# Electron affinity, surface energy and ionisation energy for a set of films that contain niobium

This table gives electron affinity, surface energy and ionisation energy for 8 films that contain niobium. None of these values are measured. They come from LDA calculations carried out in VASP.

```
crystal	crystal structure	film	electron affinity (eV)	surface energy (J/m²)	ionisation energy (eV)
NbAlO4(010)	Cmmm	12.9 Å	5.8	0.6	7.3
TaNbO5(100)	Pmn2_1	5.7 Å	4.2	0.9	6.4
Nb2O5(010)	Pmmn	6.4 Å	4.4	0.9	6.0
LiNbO3(11-20)	R3c	10.1 Å	4.2	1.4	7.3
NaNbSeS(11-20)	P-6m2	8.5 Å	3.8	1.4	3.9
NbBO4(110)	I4_1/amd	8.7 Å	5.4	1.8	8.2
NbSiC2(10-10)	P6_3mc	5.5 Å	5.2	1.9	5.3
Li2TaNbN4(010)	C2/m	7.6 Å	4.1	2.4	4.6
```

- The ionisation energy ranges from 3.9 eV for NaNbSeS(11-20) to 8.2 eV for NbBO4(110).
- The electron affinity and the ionisation energy tend to go together in this table: a larger electron affinity usually comes with a higher ionisation energy.
- Compare NbSiC2(10-10) with LiNbO3(11-20). Although NbSiC2(10-10) has the larger electron affinity (5.2 eV versus 4.2 eV), its ionisation energy of 5.3 eV is lower than the 7.3 eV of LiNbO3(11-20).
- If we separate out the 5 crystals that contain oxygen, their mean ionisation energy comes to 7.0 eV, against 4.6 eV for the rest.